Below you'll find surface energy and mean nearest-neighbour distance for 9 films that contain nitrogen. These are calculated values. I used MACE with MACE-MPA-0.

| crystal | crystal structure | film | surface energy (J/m²) | mean nearest-neighbour distance (Å) |
|---|---|---|---|---|
| TiMoN(100) | Imma | 8.3 Å | 2.2 | 2.027 |
| WN(10-10) | wurtzite | 7.5 Å | 1.6 | 2.042 |
| MgSiN2(100) | Pna2_1 | 10.6 Å | 2.0 | 1.795 |
| MoN(11-20) | WC type | 8.5 Å | 2.1 | 2.095 |
| ScInN2(100) | C2/m | 20.6 Å | 0.8 | 2.249 |
| TaN(11-20) | WC type | 5.9 Å | 2.6 | 2.096 |
| GaIn3N4(010) | Cm | 8.6 Å | 1.3 | 2.042 |
| Ti2NbN3(010) | Immm | 8.6 Å | 1.2 | 2.067 |
| Hf2CrN3(10-10) | P-3m1 | 11.0 Å | 2.3 | 2.060 |

Of all these crystals, TaN(11-20) has the highest surface energy and ScInN2(100) the lowest. The values are 2.6 J/m² and 0.8 J/m². In this set, surface energy and mean nearest-neighbour distance look unrelated. A similar mean nearest-neighbour distance doesn't mean a similar surface energy. Ti2NbN3(010) has 2.067 Å and Hf2CrN3(10-10) has 2.060 Å, yet their surface energies are 1.2 J/m² and 2.3 J/m².